# Density and volume per atom across crystals of space group I4/mcm

For 10 crystals of space group I4/mcm, the density and volume per atom were calculated with SevenNet-l3i5, using SevenNet. The results are collected in the table that follows. The column for mean atomic mass stands apart from the others, since it is obtained from the formula alone.

| crystal | density (g/cm³) | mean atomic mass (u) | volume per atom (Å³) |
|---|---|---|---|
| SrHfO3 | 7.49 | 62.82 | 13.92 |
| Al5Co | 3.45 | 32.31 | 15.56 |
| Al5Ni | 3.42 | 32.27 | 15.65 |
| Ta2Si | 13.27 | 129.99 | 16.27 |
| Ba3TiO5 | 5.41 | 59.98 | 18.42 |
| Zr2Al | 5.49 | 69.81 | 21.12 |
| TiSb2 | 7.38 | 97.13 | 21.86 |
| AuPb2 | 12.53 | 203.79 | 27.01 |
| HgPb2 | 11.26 | 205.00 | 30.24 |
| KBa4Sb3O | 4.77 | 107.74 | 37.51 |

There is a general tendency for the mean atomic mass to be higher where the density is higher. The trend fails for SrHfO3 against KBa4Sb3O: SrHfO3 leads in density (7.49 g/cm³ against 4.77 g/cm³), but its mean atomic mass is lower (62.82 u against 107.74 u). It may seem surprising that KBa4Sb3O is less dense than SrHfO3 despite having heavier atoms. The explanation lies in how much space those atoms occupy: 37.51 Å³ per atom for KBa4Sb3O, against 13.92 Å³ for SrHfO3. The density ranges from 3.42 g/cm³ for Al5Ni to 13.27 g/cm³ for Ta2Si.